Data on point defects in crystals that contain palladium: distance to the site's neighbours, change in volume per atom and density of states near the Fermi level

This table collects the calculated distance to the site's neighbours, change in volume per atom and density of states near the Fermi level of 9 point defects in crystals that contain palladium. All values come from PBE calculations carried out in the unnamed plane-wave code.

```
crystal	crystal structure	defect	mean distance to neighbours (Å)	change in volume (%)	DOS within 0.4 eV of the Fermi level (states/eV per atom)
NiPdSi2	P2_1/m	25% Ga	2.5736	1.89	0.27
Ni5Pd2IrSi8	Pm	10% Li	2.5723	0.64	0.32
Ti3Pd5	P4/mmm	In-doped, cell of 32 atoms	2.8272	1.20	0.79
NiPd2PtGe4	Pm	25% As	2.5776	1.49	0.39
Zr3Hf3Pd2Si8	Pm	6.25% Al	2.7901	0.41	0.40
Ni3PdSi2Ge2	Pm	12.5% Bi	2.7591	3.07	0.34
FePd	R-3m	12.5% Ag	2.7222	0.97	0.94
BaPd2BiSb	Pmm2	12.5% Au	2.8701	0.98	0.50
Mn3PdTe4	C2/m	Ni-doped, cell of 32 atoms	2.8061	-1.41	0.54
```

Crystals with a larger distance to the site's neighbours tend to have a higher density of states near the Fermi level as well. The tendency does not hold for BaPd2BiSb with 12.5% Au and FePd with 12.5% Ag. Here the crystal with the larger distance to the site's neighbours, BaPd2BiSb with 12.5% Au (2.8701 Å against 2.7222 Å), has the lower density of states near the Fermi level (0.50 states/eV per atom against 0.94 states/eV per atom). Of the crystals listed, FePd with 12.5% Ag has the highest density of states near the Fermi level (0.94 states/eV per atom) and NiPdSi2 with 25% Ga the lowest density of states near the Fermi level (0.27 states/eV per atom). Taking the 4 crystals that contain nickel separately gives a mean density of states near the Fermi level of 0.33 states/eV per atom, while the remaining crystals average 0.63 states/eV per atom.